Maximum gap near the Fermi level, distance to the site's neighbours and change in volume per atom for a set of point defects in crystals that contain oxygen

The values of maximum gap near the Fermi level, distance to the site's neighbours and change in volume per atom in this table are calculated, not measured. They come from PBEsol runs in VASP 6.6.1 for 11 point defects in crystals that contain oxygen.

\begin{tabular}{lrrrrr}
\hline
crystal & crystal structure & defect & max. gap near the Fermi level (eV) & mean distance to neighbours (Å) & change in volume (\%) \\
\hline
SiGeO4 & Cmmm & F-doped, cell of 24 atoms & 2.3 & 2.049 & 4.406 \\
MgZnSiO4 & I2\_12\_12\_1 & In-doped, cell of 28 atoms & 2.5 & 2.182 & 3.815 \\
AlGaCu2O4 & P-3m1 & Ge-doped, cell of 32 atoms & 0.7 & 1.988 & 2.363 \\
SnSiO4 & Cmmm & F-doped, +0.8\% biaxial strain in the (001) plane, cell of 24 atoms & 1.4 & 1.751 & 1.260 \\
Sc2Si2O7 & C2/m & Hf-doped, cell of 33 atoms & 4.5 & 2.088 & 1.066 \\
BaSrTi2O6 & Amm2 & F-doped, cell of 30 atoms & 1.9 & 2.167 & 0.241 \\
Ta2O5 & Cmmm & H-doped, cell of 28 atoms & 2.3 & 1.967 & -0.539 \\
LuNbSi2O8 & I-4m2 & B-doped, cell of 36 atoms & 2.5 & 1.506 & -1.566 \\
Na3BiO4 & P2/c & Li-doped, cell of 32 atoms & 2.3 & 2.360 & -1.647 \\
HfO2 & P2\_1/c & Si-doped, cell of 24 atoms & 4.1 & 2.022 & -2.595 \\
LaFeSb2O6 & R3 & Sn-doped, cell of 30 atoms & 0.3 & 2.431 & -3.199 \\
\hline
\end{tabular}

Knowing the distance to the site's neighbours of a crystal in this table says little about its change in volume per atom. The largest distance to the site's neighbours here is 2.431 Å, for Sn-doped LaFeSb2O6. The smallest is 1.506 Å, for B-doped LuNbSi2O8. The 5 crystals that contain silicon have a mean distance to the site's neighbours of 1.915 Å. The others have a mean of 2.156 Å.